**Calculated density of states near the Fermi level and work function of films with (10-11) faces**

For this exercise we computed the density of states near the Fermi level and work function of 6 films with (10-11) faces with LDA, using CP2K, and collected the results in the following table. The crystal structures used here had been relaxed beforehand with r2SCAN.

```
crystal	crystal structure	film	DOS within 0.2 eV of the Fermi level (states/eV per atom)	work function (eV)
ZrO(10-11)	P-62m	7.8 Å	0.381	3.6
Ti(10-11)	P6/mmm	20.5 Å	1.262	3.9
Ag(10-11)	R-3m	9.8 Å	0.280	4.9
TiB2(10-11)	P6/mmm	8.1 Å	0.257	4.9
VB2(10-11)	P6/mmm	7.8 Å	0.381	5.1
MoB2(10-11)	P6/mmm	8.2 Å	0.469	5.4
```

The density of states near the Fermi level is highest for Ti(10-11), at 1.262 states/eV per atom, and lowest for TiB2(10-11), at 0.257 states/eV per atom. A plot of the work function against the density of states near the Fermi level would show the points scattered without a clear trend.